Here you find 11 crystals of space group Pmmm. For each of them, the formation energy, volume per atom and density were calculated with LDA in GPAW, and the table shows the results.

| crystal | formation energy (eV/atom) | volume per atom (Å³) | density (g/cm³) |
|---|---|---|---|
| Hg3SiTe | 0.1122 | 23.8 | 10.58 |
| SrHfMn2Ga10 | -0.2391 | 16.5 | 7.72 |
| SrHfGa10Fe2 | -0.3294 | 16.2 | 7.86 |
| Ti3NbSi2Ge2 | -0.5111 | 14.8 | 6.13 |
| Ti3TaSi4 | -0.5344 | 14.2 | 6.40 |
| NbCoIrRu | -0.3547 | 13.2 | 13.97 |
| CoNiIrW | -0.1500 | 12.2 | 16.85 |
| CoNiIrMo | -0.1203 | 12.1 | 13.95 |
| Al8Ni6CuPt | -0.6789 | 11.9 | 7.23 |
| MnFeNi4Pt2 | -0.1189 | 11.7 | 13.11 |
| MgCoO2 | -1.8944 | 8.8 | 5.44 |

With 0.1122 eV/atom, the formation energy of Hg3SiTe is the highest in this table. The formation energy of MgCoO2, -1.8944 eV/atom, is the lowest. On the whole, the formation energy rises with the density: where the density is higher, the formation energy is mostly higher too. NbCoIrRu and Hg3SiTe go against this tendency. The density is 13.97 g/cm³ for NbCoIrRu and 10.58 g/cm³ for Hg3SiTe, so it is higher for NbCoIrRu, but the formation energy of NbCoIrRu is lower: -0.3547 eV/atom compared with 0.1122 eV/atom.